Volume per atom, density and minimum direct gap across crystals of space group I4/mmm that contain oxygen, computed values

The values in the table are computed ones: the volume per atom, density and minimum direct gap of 10 crystals of space group I4/mmm that contain oxygen, from r2SCAN runs in VASP 6.6.1. We list the mean atomic mass as well, but it is fixed by the formula and not computed in these runs. Calculations of this kind do not tell us whether all of these crystals can actually be made. Some of them exist only on paper.

```
crystal     volume per atom (Å³)  density (g/cm³)  mean atomic mass (u)  minimum direct gap (eV)
La2TeO2                   22.397              6.5                 87.48                     2.59
Ba3PdO4                   18.127              6.7                 72.80                     2.50
Ba2PbO4                   18.076              7.2                 77.98                     1.99
Zr2N2O                    17.824              4.2                 45.29                     2.38
Sr2PbO4                   16.307              6.5                 63.78                     2.22
Ca2PbO4                   15.176              5.5                 50.19                     2.32
Y2Ti2S2O5                 14.868              4.2                 37.97                     1.18
CaTa2Bi2O9                13.319              8.6                 68.85                     3.15
CaLi2Ta2O7                11.677              6.3                 43.99                     3.13
Mg2ZnO3                    9.426              4.8                 27.00                     4.20
```

There is a tendency in the table: a higher mean atomic mass mostly comes with a larger volume per atom. The tendency does not hold for CaTa2Bi2O9 and Zr2N2O. The mean atomic mass of CaTa2Bi2O9 is higher, 68.85 u compared with 45.29 u, but its volume per atom, 13.319 Å³, is smaller than that of Zr2N2O, 17.824 Å³. The series Ca2PbO4 15.176 Å³, Sr2PbO4 16.307 Å³, Ba2PbO4 18.076 Å³ replaces one element by the one below it in its group, and the volume per atom goes up every time.